Computed volume per atom and maximum atomic spin moment for a set of crystals that contain strontium

We report the volume per atom and maximum atomic spin moment of 20 crystals that contain strontium, calculated at the PBE level with VASP 6.6.1. Unlike the other columns, the mean atomic mass is determined by the formula and not by calculation.

```
crystal               volume per atom (Å³)  max. spin moment of an atom (μB)  mean atomic mass (u)
SrCo6B4 (P6/mmm)                      11.7                              0.18                  44.0
SrV2C2 (P4mm)                         16.9                              0.19                  42.7
Sr2HfRuO6 (C2/m)                      13.1                              1.40                  55.1
SrAl4Co (Cmcm)                        18.9                              0.00                  42.4
BaSrCrBiS6 (F-43m)                    25.1                              2.15                  67.8
Sr4Ca3Ni3 (P6_3mc)                    31.8                              0.00                  64.7
Sr2Ga3Co (P6_3/mmc)                   21.8                              0.79                  73.9
SrMn3Pb6 (Cmcm)                       26.8                              3.52                 149.6
BaSrFeBiSe6 (F-43m)                   28.6                              2.69                  96.4
SrV12Mn16 (I-42m)                     13.0                              3.07                  54.4
Sr2Co2As3 (C2/m)                      21.9                              0.06                  74.0
Sr2MnSi3 (Pnnm)                       22.9                              3.65                  52.4
Sr2ZrRuO6 (C2/m)                      13.3                              1.41                  46.4
SrNiAu2As (P4/nmm)                    21.0                              0.00                 123.0
Sr3ZrRuO7 (I4mm)                      14.4                              1.51                  47.3
SrCaTiRuO6 (Pmmm)                     12.0                              0.12                  37.3
SrCo3P (P4/nmm)                       15.5                              1.45                  59.1
SrFe9Si5 (P6_3/mmc)                   13.9                              1.78                  48.7
Sr3Ni3SbAs2 (I4_1md)                  22.7                              0.00                  78.9
Sr3Fe4Ni2Ge6 (Immm)                   18.1                              1.00                  69.3
```

No clear relationship between the maximum atomic spin moment and the mean atomic mass emerges from this table. Among the 3 crystals that contain manganese, the mean maximum atomic spin moment is 3.41 μB. The remaining crystals have a mean of 0.87 μB.